## Calculated maximum zone-centre phonon frequency without LO shift and mean nearest-neighbour distance for crystals that contain chlorine

Calculations with PET-OMat-S+D3(BJ) in UPET were carried out for 17 crystals that contain chlorine, and the resulting maximum zone-centre phonon frequency without LO shift and mean nearest-neighbour distance are tabulated below.

```
crystal       structure  max. phonon at Γ, no LO shift (cm⁻¹)  mean nearest-neighbour distance (Å)
Ti3SnN4Cl4         Cmm2                                782.65                               2.1413
Ti2BrN2Cl          Pmm2                                633.40                               2.1757
Cu2GeCl6            R-3                                291.97                               2.2314
Zr2BrN2Cl           R3m                                611.24                               2.3614
LiAgCl2             R3m                                368.29                               2.3772
TaSbCl8            Cmmm                                377.35                               2.3913
Mg2ZnCl6           C2/m                                344.83                               2.4861
ZnCdCl4            C2/m                                240.14                               2.5126
CdSCl            P2_1/m                                334.21                               2.5144
ScAgCl4            P2/m                                315.65                               2.5234
CdHg3Cl8          P-42m                                267.67                               2.5253
InAgCl4            C2/m                                280.19                               2.5623
TiPbI3Cl3            P3                                325.95                               2.5929
NaAgCl2             R3m                                231.75                               2.5989
HgICl             P-4m2                                208.30                               2.6917
CsRbIn2BrCl5       Imm2                                244.09                               2.8329
Cs3La3Si2Cl4         Cc                                303.57                               3.0402
```

The mean nearest-neighbour distance ranges from 2.1413 Å for Ti3SnN4Cl4 to 3.0402 Å for Cs3La3Si2Cl4. Crystals with a higher maximum zone-centre phonon frequency without LO shift tend to have a smaller mean nearest-neighbour distance. This does not hold for TiPbI3Cl3 and ZnCdCl4. The maximum zone-centre phonon frequency without LO shift of TiPbI3Cl3 is higher, 325.95 cm⁻¹ against 240.14 cm⁻¹, while its mean nearest-neighbour distance is larger, 2.5929 Å against 2.5126 Å.